Calculations with r2SCAN+rVV10 in the unnamed code gave mean nearest-neighbour distance and density for 16 crystals that contain silver, as tabulated below. The mean atomic mass needs no calculation. It is fixed by the formula.

```
crystal        structure  mean nearest-neighbour distance (Å)  density (g/cm³)  mean atomic mass (u)
TaAg5               C2/m                               2.7911            11.79                   120
AgPd              P4/nmm                               2.7837            11.32                   107
AgPd              P4/mmm                               2.7989            11.32                   107
AgPbBrO           P4/nmm                               2.5451             6.46                   103
NiCu7Ag2Ir2         Pmm2                               2.5654            12.04                    92
NiCuAgSn             R3m                               2.5652             9.70                    87
CsAgO             I4/mmm                               2.3458             5.42                    86
NiCu7Ag2Pd2         Pmm2                               2.5789            10.10                    78
AlAg           CsCl type                               2.7612             6.91                    67
Al8NiAg7           Pm-3m                               2.6598             6.91                    64
LiAg3O2             Ibam                               2.0584             7.32                    60
K5AgSe3            P-62m                               2.9692             2.83                    60
Al2NiAg          Heusler                               2.6123             6.67                    55
AlGaAg2S4           Ama2                               2.2986             4.32                    55
AgF2                Pbca                               2.0829             5.95                    49
Na3LiAgBr2Cl3       Imm2                               2.7515             3.41                    45
```

At the top of the density range is NiCu7Ag2Ir2 with 12.04 g/cm³. At the bottom is K5AgSe3 with 2.83 g/cm³. The table shows a tendency for mean atomic mass to be higher where density is higher. An exception: LiAg3O2 has a density of 7.32 g/cm³ against 5.42 g/cm³ for CsAgO, so the higher value, but a mean atomic mass of 60 u against 86 u, which is lower. The lower density of CsAgO comes from looser packing, not from lighter atoms. Its volume per atom is 26.21 Å³, compared with 13.71 Å³ for LiAg3O2, while its atoms are the heavier ones. The 3 entries that contain palladium have an average density of 10.91 g/cm³, compared with 6.90 g/cm³ for all other entries.